Maximum atomic spin moment, degree of spin polarisation near the Fermi level, formation energy and volume per atom for a set of crystals of space group Fm-3m

Below you will find 8 crystals of space group Fm-3m with their maximum atomic spin moment, degree of spin polarisation near the Fermi level, formation energy and volume per atom, all of them computed with PBEsol in VASP 6.6.1.

\begin{tabular}{lrrrr}
\hline
crystal & max. spin moment of an atom (μB) & degree of spin polarisation (\%) & formation energy (eV/atom) & volume per atom (Å³) \\
\hline
Sr2FeMoSe6 & 2.886 & 3.6 & -0.7111 & 23.71 \\
Sr2MnBiO6 & 2.835 & 8.6 & -2.0716 & 13.11 \\
Cs3ErBr6 & 2.743 & 100.0 & -1.8883 & 44.70 \\
CoNi6Pt & 1.851 & 76.8 & -0.0132 & 11.09 \\
La2TiCoO6 & 0.886 & 99.5 & -2.9094 & 11.37 \\
Ni7Pt & 0.753 & 75.0 & -0.0239 & 11.08 \\
Ni7Cu & 0.590 & 73.2 & 0.0150 & 10.48 \\
Sr2CuSbO6 & 0.103 & 10.5 & -1.9126 & 12.23 \\
\hline
\end{tabular}

Of all the crystals here, Sr2FeMoSe6 has the largest maximum atomic spin moment (2.886 μB), while Sr2CuSbO6 has the smallest (0.103 μB). Looking down the columns, the crystals with the larger maximum atomic spin moment usually also have the larger volume per atom. CoNi6Pt and Sr2CuSbO6 go against this. The maximum atomic spin moment of CoNi6Pt is larger (1.851 μB against 0.103 μB), but its volume per atom is smaller than that of Sr2CuSbO6 (11.09 Å³ against 12.23 Å³).